Band gap, elastic constant C12 and lattice parameter c in crystals with the wurtzite structure

For 15 crystals with the wurtzite structure, the band gap, elastic constant C12 and lattice parameter c were calculated with PBEsol using the unnamed code, and the results are collected in the following table.

\begin{tabular}{lrrr}
\hline
crystal & band gap (eV) & C12 (GPa) & c (Å) \\
\hline
GePb & 0.0 & 29.28 & 7.34 \\
CdTe & 0.7 & 34.08 & 7.52 \\
GeSn & 0.0 & 34.81 & 7.09 \\
InAs & 0.0 & 42.18 & 7.06 \\
CdSe & 0.5 & 44.41 & 7.02 \\
CdS & 1.1 & 52.38 & 6.71 \\
GaP & 1.3 & 53.76 & 6.32 \\
AlP & 1.8 & 61.29 & 6.34 \\
AcN & 0.0 & 87.61 & 6.22 \\
MgO & 3.4 & 101.88 & 5.02 \\
CdO & 0.0 & 105.26 & 5.66 \\
LaN & 1.0 & 105.42 & 5.81 \\
CuO & 0.0 & 127.76 & 5.35 \\
TaN & 0.0 & 187.22 & 6.05 \\
WN & 0.0 & 255.82 & 6.40 \\
\hline
\end{tabular}

In general, the lattice parameter c is smaller where the elastic constant C12 is higher, with some exceptions. The comparison of WN with MgO runs against this pattern. Although WN has a higher elastic constant C12 (255.82 GPa versus 101.88 GPa), its lattice parameter c of 6.40 Å is larger than that of MgO (5.02 Å). The elastic constant C12 decreases steadily along the series CdO 105.26 GPa, CdS 52.38 GPa, CdSe 44.41 GPa, CdTe 34.08 GPa, in which one element is replaced by the next one down its group.

It is common for PBEsol to give band gaps smaller than those measured.